## Calculated gap between filled and empty levels and distance to the site's neighbours of point defects in crystals that contain oxygen

This section collects gap between filled and empty levels and distance to the site's neighbours for 18 point defects in crystals that contain oxygen. The values are results of r2SCAN+D3(BJ)-ATM calculations carried out with the unnamed plane-wave code.

| crystal | crystal structure | defect | gap between filled and empty levels (eV) | mean distance to neighbours (Å) |
|---|---|---|---|---|
| LaVO4 | P2_1/c | Ta-doped, cell of 24 atoms | 3.9 | 1.8575 |
| LaTaO4 | Cmc2_1 | Nb-doped, cell of 24 atoms | 3.7 | 1.9890 |
| ZnWO4 | P2/c | Mo-doped, cell of 24 atoms | 3.0 | 1.9458 |
| GaInO3 | P6_3/mmc | 12.5% Al | 2.3 | 1.8743 |
| Ca2Ta2O7 | Fd-3m | S-doped, cell of 44 atoms | 2.2 | 2.3329 |
| HfO2 | P4_2/nmc | W-doped, cell of 48 atoms | 2.0 | 2.0201 |
| MgSb2O6 | P4_2/mnm | N-doped, cell of 36 atoms | 1.9 | 2.0559 |
| SiO2 | I-42d | Br-doped, cell of 24 atoms | 1.4 | 2.4203 |
| GeSnO4 | Cmmm | V-doped, cell of 24 atoms | 1.2 | 1.9428 |
| Ba2LaTaO6 | R-3 | N-doped, cell of 30 atoms | 1.1 | 2.0710 |
| BiVO4 | I4_1/amd | P-doped, cell of 36 atoms | 1.0 | 2.2077 |
| Sr3V2O8 | R-3m | P-doped, cell of 52 atoms | 1.0 | 2.2103 |
| Ta2O5 | C2/c | Ir-doped, cell of 28 atoms | 0.4 | 1.9649 |
| BaO | NiAs type | 4.17% Br | 0.0 | 3.0726 |
| SrTiO3 | cubic perovskite | F-doped, cell of 40 atoms | 0.0 | 2.0622 |
| LiNbO2 | P6_3/mmc | N-doped, cell of 32 atoms | 0.0 | 2.0895 |
| CaO | rock salt | Si-doped, cell of 32 atoms | 0.0 | 2.6487 |
| BaZrO3 | cubic perovskite | Br-doped, cell of 40 atoms | 0.0 | 2.5144 |

At the upper end of the distance to the site's neighbours column stands BaO with 4.17% Br with 3.0726 Å. At the lower end stands Ta-doped LaVO4 with 1.8575 Å. When the crystals are compared pairwise, the one with the larger distance to the site's neighbours mostly has the smaller gap between filled and empty levels. An exception is found in S-doped Ca2Ta2O7 and Ir-doped Ta2O5. The distance to the site's neighbours is 2.3329 Å for S-doped Ca2Ta2O7 and 1.9649 Å for Ir-doped Ta2O5, so S-doped Ca2Ta2O7 has the larger distance to the site's neighbours, while its gap between filled and empty levels, 2.2 eV, is larger than that of Ir-doped Ta2O5, 0.4 eV.